Using WC in GPAW, I worked out the density of states near the Fermi level and work function for 9 films with (110) faces, and these calculated values make up the table below. The crystal structures had already been relaxed with PBEsol before these calculations were done.

| crystal | crystal structure | film | DOS within 0.2 eV of the Fermi level (states/eV per atom) | work function (eV) |
|---|---|---|---|---|
| ZrN(110) | rock salt | 9.6 Å | 0.33 | 2.6 |
| TaNbC2(110) | P4/mmm | 6.7 Å | 0.41 | 3.5 |
| TaVC2(110) | P4/mmm | 6.5 Å | 0.64 | 3.8 |
| Mg2Al3Ga5Au5(110) | – | 11 Å, Mg at the surface | 0.38 | 4.2 |
| Zn2AgAu(110) | Heusler | 4.4 Å | 0.51 | 4.5 |
| AlGaAu(110) | half-Heusler | 8.5 Å | 0.43 | 4.7 |
| FeNi(110) | – | 9 Å, Fe at the surface | 0.86 | 4.7 |
| MnZn(110) | CsCl type | 8.3 Å | 0.93 | 4.7 |
| Mo(110) | bcc | 6.6 Å | 1.00 | 4.8 |

On the whole, crystals with a higher density of states near the Fermi level also have a larger work function, although the pattern is not perfect. One exception concerns TaVC2(110) and AlGaAu(110). The density of states near the Fermi level is higher for TaVC2(110) (0.64 states/eV per atom) than for AlGaAu(110) (0.43 states/eV per atom), while the work function of TaVC2(110), at 3.8 eV, is smaller than that of AlGaAu(110), at 4.7 eV. Looking at the work function, the two ends of the range are Mo(110) at 4.8 eV and ZrN(110) at 2.6 eV.